Crystals of space group I4/mmm: formation energy and maximum atomic spin moment

This section treats 15 crystals of space group I4/mmm. The table gives their formation energy and maximum atomic spin moment, each computed with PBE+U in VASP.

| crystal | formation energy (eV/atom) | max. spin moment of an atom (μB) |
|---|---|---|
| Mg6VO8 | −2.96 | 0.98 |
| Sr4TiV2O10 | −3.14 | 0.98 |
| La2V3Tl2O10 | −2.68 | 1.01 |
| Ca4V3RuO12 | −2.70 | 1.17 |
| K3VF6 | −3.15 | 1.90 |
| Ba4Cr3MoO12 | −2.66 | 2.85 |
| CaCo2F8 | −2.69 | 3.20 |
| Y4TiFe2O10 | −2.94 | 4.08 |
| Sr3Fe2O5F2 | −2.85 | 4.16 |
| Ba3Fe2O5F2 | −2.83 | 4.16 |
| Rb4Mn3CoF12 | −2.93 | 4.67 |
| BaEu2Zr2S7 | −2.09 | 6.73 |
| GdAl8Cu4 | −0.30 | 6.93 |
| GdMn4Al4In4 | −0.12 | 7.00 |
| GdMn4Zn8 | −0.02 | 7.08 |

Crystals with a larger maximum atomic spin moment mostly have a higher formation energy as well. One exception concerns Y4TiFe2O10 and La2V3Tl2O10: Y4TiFe2O10 has the larger maximum atomic spin moment, 4.08 μB compared with 1.01 μB, but its formation energy, −2.94 eV/atom, is lower than the −2.68 eV/atom of La2V3Tl2O10.